## Calculated defect formation energy and maximum shift of a host atom of point defects in crystals that contain silicon

The following table gives calculated values for 9 point defects in crystals that contain silicon. The defect formation energy and maximum shift of a host atom were computed with SevenNet-l3i5, and all runs were performed with SevenNet.

```
crystal    crystal structure                                      defect  defect formation energy (eV)  max. shift of a host atom (Å)
PdRuSi4                 R-3m                Pd vacancy, cell of 23 atoms                           1.7                           0.27
SiGe3N4O2                 P1  Ge vacancy (site 3 of 3), cell of 29 atoms                           9.7                           0.26
Si4GeSnC4                 Cm   C vacancy (site 1 of 4), cell of 29 atoms                           0.3                           0.24
MgSiO3                  C2/m                Mg vacancy, cell of 29 atoms                           7.4                           0.22
SiGe5N8                  I-4  N vacancy (next to 3 Ge), cell of 27 atoms                           1.6                           0.18
NiSi                   P2_13            H interstitial, cell of 33 atoms                           1.0                           0.16
SiGeSn2O8               Immm                Sn vacancy, cell of 23 atoms                          10.0                           0.16
CaMgSi                  Pnma         Mg-on-Si antisite, cell of 24 atoms                           1.8                           0.14
Ge2SiN4                   Cc         Ge-on-Si antisite, cell of 28 atoms                           2.3                           0.10
```

The maximum shift of a host atom ranges from 0.10 Å for the Ge-on-Si antisite in Ge2SiN4 to 0.27 Å for the Pd vacancy in PdRuSi4. Within this set of crystals, the maximum shift of a host atom gives no reliable indication of the defect formation energy.

The defects treated here are neutral. The energies correspond to atoms exchanged with the pure elements.